We calculated the maximum zone-centre phonon frequency without LO shift, longitudinal speed of sound and Poisson's ratio of 12 crystals of space group Cm with PET-OMat-S, running UPET, and the values are set out in the table below. No calculation was needed for the mean atomic mass, which was obtained from the formula of each crystal.

| crystal | mean atomic mass (u) | max. phonon at Γ, no LO shift (cm⁻¹) | longitudinal speed of sound (km/s) | Poisson's ratio |
|---|---|---|---|---|
| TaNb5As3P3 | 80.3 | 384.09 | 6.24 | 0.266 |
| ZrTi2Nb2N5 | 44.3 | 607.95 | 7.95 | 0.291 |
| Si7GeSn4 | 62.0 | 429.27 | 5.05 | 0.251 |
| ScGa5N6 | 39.8 | 678.73 | 7.12 | 0.269 |
| In5BiSb4 | 127.0 | 165.08 | 3.03 | 0.317 |
| Li4SiGeSe6 | 50.2 | 449.95 | 3.68 | 0.293 |
| TiReSnTe6 | 124.3 | 273.85 | 2.37 | 0.246 |
| Ge2PbTe2Se | 114.4 | 169.04 | 2.81 | 0.290 |
| In4AsP3 | 78.4 | 310.94 | 4.45 | 0.273 |
| Co3SiSn3 | 80.1 | 345.30 | 4.33 | 0.309 |
| W3Si5Ge | 85.0 | 416.57 | 6.36 | 0.206 |
| Cu4AgRh | 77.5 | 231.78 | 4.50 | 0.378 |

Among the crystals of the table, ZrTi2Nb2N5 had the highest longitudinal speed of sound, at 7.95 km/s, and TiReSnTe6 the lowest, at 2.37 km/s. The maximum zone-centre phonon frequency without LO shift and the longitudinal speed of sound went largely together: a higher maximum zone-centre phonon frequency without LO shift usually came with a higher longitudinal speed of sound. One exception was Li4SiGeSe6: its maximum zone-centre phonon frequency without LO shift was higher than that of TaNb5As3P3 (449.95 cm⁻¹ against 384.09 cm⁻¹), yet its longitudinal speed of sound, 3.68 km/s, was lower than the 6.24 km/s of TaNb5As3P3.